The band gap, volume per atom and density shown in the table for 9 crystals of space group Cm are not measured but computed, using PBE+D3(BJ) as implemented in VASP.

<table>
<tr><th>crystal</th><th>band gap (eV)</th><th>volume per atom (Å³)</th><th>density (g/cm³)</th></tr>
<tr><td>Bi4TeSe3S2</td><td>0.253</td><td>28.32</td><td>7.4</td></tr>
<tr><td>W3MoSe3S5</td><td>0.753</td><td>18.30</td><td>7.9</td></tr>
<tr><td>ZnCuAsCl</td><td>0.000</td><td>20.24</td><td>4.9</td></tr>
<tr><td>Hf5Se4S6</td><td>0.461</td><td>22.73</td><td>6.8</td></tr>
<tr><td>Mg2ZnSi3N6</td><td>1.299</td><td>10.66</td><td>3.7</td></tr>
<tr><td>InBiSb2Te6</td><td>0.000</td><td>31.69</td><td>7.0</td></tr>
<tr><td>Hf2SiGeTe8</td><td>0.168</td><td>27.78</td><td>7.4</td></tr>
<tr><td>Ga4Te2SeS</td><td>0.536</td><td>26.42</td><td>5.1</td></tr>
<tr><td>Bi4Te3Se3</td><td>0.000</td><td>30.06</td><td>8.0</td></tr>
</table>

Grouping the table in two, the 3 crystals that contain bismuth reach a mean band gap of 0.084 eV, and the other crystals one of 0.536 eV. A general trend links the two properties, in that a larger band gap usually comes with a smaller volume per atom. Compare Bi4TeSe3S2 with ZnCuAsCl: Bi4TeSe3S2 has the larger band gap, 0.253 eV against 0.000 eV, while its volume per atom of 28.32 Å³ is larger than the 20.24 Å³ of ZnCuAsCl.